11 crystals that contain nitrogen are listed below with their band gap, formation energy and volume per atom. All values were calculated with PBE+D3 in CP2K 2026.2.

\begin{tabular}{lrrrr}
\hline
crystal & structure & band gap (eV) & formation energy (eV/atom) & volume per atom (Å³) \\
\hline
GaN & NiAs type & 1.04 & 0.016 & 9.915 \\
Ga2AsN & R3m & 0.00 & -0.118 & 17.198 \\
GaN & rock salt & 0.37 & -0.122 & 9.660 \\
In6As4PN & Pmm2 & 0.00 & -0.142 & 26.058 \\
Ga3InN4 & Amm2 & 0.66 & -0.366 & 12.750 \\
Li7Au2N3 & R-3m & 0.22 & -0.371 & 11.444 \\
Al5GaAs2N4 & P31m & 0.18 & -0.730 & 14.173 \\
Al5GaAsPN4 & P3 & 0.59 & -0.797 & 13.855 \\
Al4PN3 & R3m & 0.00 & -1.060 & 12.432 \\
AlB5N6 & Amm2 & 2.51 & -1.060 & 10.080 \\
MgSiN2 & Pna2\_1 & 4.00 & -1.271 & 10.777 \\
\hline
\end{tabular}

- A larger volume per atom mostly goes with a smaller band gap in this table.
- One case against the trend: for MgSiN2 the volume per atom is 10.777 Å³ and the band gap is 4.00 eV, for GaN (rock salt) the volume per atom is 9.660 Å³ and the band gap is 0.37 eV. The larger volume per atom here comes with the larger band gap.
- The same holds for Ga3InN4 against Li7Au2N3: volume per atom 12.750 Å³ against 11.444 Å³, hence larger for Ga3InN4, while the band gap of Ga3InN4 (0.66 eV) is larger than the 0.22 eV of Li7Au2N3.